# Crystals of space group C2: mean nearest-neighbour distance, effective hole mass and electronic permittivity

Using VASP with PBEsol, we calculated the mean nearest-neighbour distance, effective hole mass and electronic permittivity of 12 crystals of space group C2. The table summarises these values.

| crystal | mean nearest-neighbour distance (Å) | hole mass (mₑ) | electronic relative permittivity |
|---|---|---|---|
| Mg2Cd2Te3Se | 2.678 | 0.29 | 6.719 |
| MgZn2Cd3S6 | 2.409 | 0.40 | 5.809 |
| Mg3Zn2CdS6 | 2.395 | 0.58 | 5.031 |
| SiSnSe2S2 | 2.233 | 0.63 | 6.750 |
| Al2Au2SeS3 | 2.312 | 0.63 | 8.072 |
| BPS2O2 | 1.646 | 0.89 | 4.357 |
| Cs3RbO4 | 2.186 | 1.66 | 3.172 |
| Na3LiAl4O8 | 1.869 | 2.49 | 2.659 |
| NaLi3Al4O8 | 1.831 | 2.66 | 2.739 |
| SiGe3O8 | 1.700 | 2.72 | 2.768 |
| SiGe2SnO8 | 1.719 | 3.21 | 2.950 |
| HfSi2O6 | 1.659 | 3.71 | 2.660 |

Crystals with a larger effective hole mass mostly have a lower electronic permittivity, although this is a tendency rather than a strict rule. Compare SiGe2SnO8 with Na3LiAl4O8. Although the effective hole mass of SiGe2SnO8 (3.21 mₑ) is larger than that of Na3LiAl4O8 (2.49 mₑ), the electronic permittivity of SiGe2SnO8 (2.950) is higher than that of Na3LiAl4O8 (2.659). Al2Au2SeS3 and MgZn2Cd3S6 form a further exception. The effective hole mass of Al2Au2SeS3 is larger (0.63 mₑ against 0.40 mₑ for MgZn2Cd3S6), while the electronic permittivity of Al2Au2SeS3 is higher, with 8.072 against 5.809. The electronic permittivity ranges from 2.659 for Na3LiAl4O8 up to 8.072 for Al2Au2SeS3. The 3 crystals that contain selenium have a mean electronic permittivity of 7.180, while the others have a mean of 3.572.